In the unnamed code, we ran r2SCAN calculations on 8 crystals that contain zinc. The table holds the resulting density and band gap. The column with the mean atomic mass was not calculated in the simulations but taken from the formula of each crystal.

| crystal | structure | density (g/cm³) | band gap (eV) | mean atomic mass (u) |
|---|---|---|---|---|
| Zn2CdO3 | Imm2 | 6.150 | 0.56 | 48.53 |
| Zn2AuPd | Heusler | 12.243 | 0.00 | 108.54 |
| ZnSiPb | P6_3/mmc | 7.733 | 0.00 | 100.22 |
| CaMg2ZnCd2O6 | Cm | 4.669 | 1.76 | 39.57 |
| Zn8SiGe2Sn | I4/mmm | 6.191 | 0.00 | 67.92 |
| ZnGeO3 | Pnma | 6.670 | 2.76 | 37.20 |
| Ba2ZnCdSe2O2 | Pm | 5.655 | 0.85 | 80.30 |
| Zn5Au | P-62m | 9.994 | 0.00 | 87.31 |

With 12.243 g/cm³, the density of Zn2AuPd is the highest in this table. The density of CaMg2ZnCd2O6, 4.669 g/cm³, is the lowest. In most cases, the crystals whose density is higher are also those whose mean atomic mass is higher.

Not every pair fits. Take ZnGeO3 (density 6.670 g/cm³, mean atomic mass 37.20 u) and Ba2ZnCdSe2O2 (density 5.655 g/cm³, mean atomic mass 80.30 u): ZnGeO3 has the higher density, yet its mean atomic mass is lower. Density is the mean atomic mass divided by the volume per atom. The atoms of Ba2ZnCdSe2O2 are heavier, but its volume per atom is 23.577 Å³, compared with 9.261 Å³ for ZnGeO3. This larger volume outweighs the heavier mass, so Ba2ZnCdSe2O2 is the less dense of the two. Among the crystals in the table, 4 contain oxygen. Their mean density is 5.786 g/cm³, compared with 9.040 g/cm³ for all others.